# A table of formation energy and lattice parameter a for crystals of space group P6/mmm that contain carbon

Here we present formation energy and lattice parameter a for 10 crystals of space group P6/mmm that contain carbon, all calculated with PBE+U in VASP.

\begin{tabular}{lrr}
\hline
crystal & formation energy (eV/atom) & a (Å) \\
\hline
Gd2Co9C6 & 0.02 & 5.013 \\
Sm3GdCo14C6 & -0.07 & 5.019 \\
GdNi4C & -0.23 & 5.039 \\
GdFeCo3C & -0.16 & 5.075 \\
EuFeCo3C & 0.04 & 5.166 \\
Gd2ErRh13C2 & -0.27 & 5.315 \\
GdRh4C & -0.25 & 5.364 \\
GdHoPd8C2 & -0.23 & 5.466 \\
PrEuPt8C2 & -0.25 & 5.552 \\
Gd2Rh9B4C2 & -0.41 & 5.604 \\
\hline
\end{tabular}

The formation energy ranges from −0.41 eV/atom for Gd2Rh9B4C2 to 0.04 eV/atom for EuFeCo3C. Crystals with a higher formation energy tend to have a smaller lattice parameter a.

For EuFeCo3C and Sm3GdCo14C6 the pattern is reversed: EuFeCo3C leads in formation energy (0.04 eV/atom against −0.07 eV/atom), yet its lattice parameter a is larger (5.166 Å against 5.019 Å). We see the same departure for GdHoPd8C2 compared with Gd2ErRh13C2. The formation energy is higher for GdHoPd8C2 (−0.23 eV/atom against −0.27 eV/atom), yet the lattice parameter a is larger for GdHoPd8C2 (5.466 Å against 5.315 Å). For the 4 crystals that contain cobalt, the formation energy averages −0.04 eV/atom. The other crystals average −0.27 eV/atom.